# Calculated density and volume per atom of crystals that contain ytterbium

The table lists 10 crystals that contain ytterbium with their density and volume per atom, calculated with PBE in VASP 6.6.1. Mean atomic masses are taken from the formulas, not from the calculations.

| crystal | structure | density (g/cm³) | volume per atom (Å³) | mean atomic mass (u) |
|---|---|---|---|---|
| YbC2 | I4/mmm | 7.70 | 14.2 | 65.69 |
| Yb2Ti | I4/mmm | 7.07 | 30.8 | 131.32 |
| YbB6 | Pm-3m | 5.64 | 10.0 | 33.99 |
| YbAl3 | Cu3Au type | 5.58 | 18.9 | 63.50 |
| YbH3 | Fm-3m | 8.89 | 8.2 | 44.02 |
| YbSe4 | Pm-3m | 5.30 | 30.6 | 97.79 |
| Yb3Be2 | Pm-3m | 6.36 | 28.1 | 107.43 |
| YbTi3 | Fm-3m | 6.70 | 19.6 | 79.16 |
| YbBe5 | F-43m | 5.22 | 11.6 | 36.35 |
| YbAuS3 | cubic perovskite | 6.89 | 22.5 | 93.24 |

Volume per atom: maximum for Yb2Ti (30.8 Å³), minimum for YbH3 (8.2 Å³). A higher mean atomic mass tends to go with a larger volume per atom, though not in every case. Against the tendency, the volume per atom of YbC2 is smaller than that of YbAl3 (14.2 Å³ against 18.9 Å³), although YbC2 has the higher mean atomic mass (65.69 u against 63.50 u).